**Table of formation energy and longitudinal speed of sound for crystals of space group Im-3m**

The table lists the formation energy and longitudinal speed of sound of 8 crystals of space group Im-3m, calculated with PET-OMAD-S in UPET.

| crystal | formation energy (eV/atom) | longitudinal speed of sound (km/s) |
|---|---|---|
| ScAl3Ir4 | -0.9526 | 5.272 |
| LiSc3Pd4 | -0.7910 | 4.430 |
| AlRu4Si3 | -0.7552 | 6.708 |
| Al3Ru4Ge | -0.5921 | 6.297 |
| Y4Cu3Ir | -0.3942 | 4.247 |
| Nb7Au | -0.0398 | 4.785 |
| AgSe3 | -0.0069 | 3.718 |
| InSb7 | 0.1471 | 3.284 |

On the whole, the longitudinal speed of sound is lower where the formation energy is higher. Not all crystals follow this. AlRu4Si3 has a higher formation energy than ScAl3Ir4 (-0.7552 eV/atom against -0.9526 eV/atom) but a higher longitudinal speed of sound (6.708 km/s against 5.272 km/s).

Al3Ru4Ge and LiSc3Pd4 are another exception: Al3Ru4Ge has the higher formation energy (-0.5921 eV/atom against -0.7910 eV/atom), but its longitudinal speed of sound is higher (6.297 km/s against 4.430 km/s). Crystals that contain aluminium (3 in the table) average -0.7666 eV/atom in formation energy, the rest -0.2170 eV/atom.